Results on mean nearest-neighbour distance, elastic constant C44 and elastic constant C11 for crystals of space group P3m1 that contain iodine

So far, 12 crystals of space group P3m1 that contain iodine have been calculated with PET-OMat-S+D3(BJ) in UPET 0.3.1, and their mean nearest-neighbour distance, elastic constant C44 and elastic constant C11 are listed in the table.

\begin{tabular}{lrrr}
\hline
crystal & mean nearest-neighbour distance (Å) & C44 (GPa) & C11 (GPa) \\
\hline
HgPbI4 & 3.1374 & 2.47 & 20.53 \\
CdPbI4 & 3.1210 & 5.76 & 28.38 \\
ZnPbI4 & 3.0443 & 5.47 & 28.97 \\
LuCuBiI & 2.7004 & 2.78 & 39.35 \\
ZrPI & 2.6945 & 11.51 & 80.73 \\
Cd2AsI & 2.6851 & 3.76 & 59.67 \\
Be2BiI & 2.4694 & 13.84 & 65.52 \\
Be2SbI & 2.4088 & 14.52 & 89.94 \\
Zn4P2IBr & 2.3860 & 3.26 & 91.00 \\
Be2AsI & 2.2492 & 8.43 & 120.38 \\
Be2PI & 2.1775 & 5.88 & 136.13 \\
LuCuIN & 2.1646 & 28.69 & 152.84 \\
\hline
\end{tabular}

As a rule, a larger mean nearest-neighbour distance goes along with a lower elastic constant C11 in this table. Against this trend, ZrPI has a larger mean nearest-neighbour distance than Cd2AsI (2.6945 Å and 2.6851 Å), but its elastic constant C11 of 80.73 GPa is higher than the 59.67 GPa of Cd2AsI. The largest mean nearest-neighbour distance in the table belongs to HgPbI4, at 3.1374 Å, and the smallest to LuCuIN, at 2.1646 Å. Along Be2PI 2.1775 Å, Be2AsI 2.2492 Å, Be2SbI 2.4088 Å, Be2BiI 2.4694 Å, one element is replaced by the next one down its group, and the mean nearest-neighbour distance goes up at each step.